## Crystals that contain oxygen: volume per atom and density

The table lists volume per atom and density for 11 crystals that contain oxygen, calculated with PBE in the unnamed code. The mean atomic mass column comes from the formula, not from the calculations.

| crystal | volume per atom (Å³) | density (g/cm³) | mean atomic mass (u) |
|---|---|---|---|
| Sn2TeO3 (P-6m2) | 22.5 | 5.1 | 69 |
| SrTiO3 (cubic perovskite) | 12.2 | 5.0 | 37 |
| CuO (zinc blende) | 11.6 | 5.7 | 40 |
| PbO (Pm) | 18.2 | 10.2 | 112 |
| Zn3In4O (P-3m1) | 20.1 | 6.9 | 84 |
| Be3TeO2 (P4mm) | 13.7 | 3.8 | 31 |
| TaSiO4 (P-43m) | 11.8 | 6.4 | 46 |
| YNb2O5 (P6/mmm) | 18.7 | 3.9 | 44 |
| HfSi3O8 (P-4) | 18.7 | 2.9 | 33 |
| LuY3O2 (R-3m) | 23.4 | 5.6 | 79 |
| ZnCd5O6 (P-4m2) | 16.0 | 6.2 | 60 |

Crystals with a higher mean atomic mass mostly have a higher density, with some exceptions. Compare LuY3O2 and TaSiO4. LuY3O2 has a higher mean atomic mass (79 u vs 46 u), but its density is lower: 5.6 g/cm³ vs 6.4 g/cm³. LuY3O2 is less dense than TaSiO4 despite its heavier atoms. They take up more room: 23.4 Å³ per atom against 11.8 Å³. Density spans from 2.9 g/cm³ for HfSi3O8 to 10.2 g/cm³ for PbO. Volumes from PBE are usually slightly too large, which makes densities slightly too low.